### Point defects in crystals that contain niobium, calculated change in volume per atom and distance to the site's neighbours

Below are the calculated change in volume per atom and distance to the site's neighbours of 11 point defects in crystals that contain niobium. All values were obtained with MACE-MPA-0 in MACE.

```
crystal     crystal structure                                                                defect  change in volume (%)  mean distance to neighbours (Å)
NbMoN2                  P-6m2                                            Ti-doped, cell of 36 atoms                  0.15                           2.1990
TaNbAl10                 P312                                                                10% Sn                  5.32                           2.9155
Zr2NbCN2                 Imm2                                                                 25% O                  0.74                           2.3676
ZrTaNb2N4                P3m1  Bi-doped, −2.4% biaxial strain in the (0001) plane, cell of 32 atoms                  2.08                           2.3524
TaNb3As2P2               Pmm2                                                                 25% S                 −0.12                           2.5495
NbNi3                    Pmmn                                            Mo-doped, cell of 32 atoms                 −0.59                           2.5840
Nb6BiSb                  Pm-3                                            Ga-doped, cell of 32 atoms                 −0.70                           2.9505
NbTl3S4                 I-43m                                                              16.7% Hg                  2.79                           3.4442
NbS                   WC type                                                              5.56% Se                  0.67                           2.5793
Nb                        bcc                                            La-doped, cell of 32 atoms                  1.15                           2.9466
Ta3NbC4                 P-6m2                                             O-doped, cell of 32 atoms                 −0.33                           2.2100
```

Within this set, the distance to the site's neighbours does not follow the change in volume per atom in any clear way. NbTl3S4 with 16.7% Hg shows the largest distance to the site's neighbours, 3.4442 Å, while Ti-doped NbMoN2 shows the smallest distance to the site's neighbours, 2.1990 Å. The 3 crystals that contain nitrogen have a mean distance to the site's neighbours of 2.3063 Å, the others one of 2.7725 Å.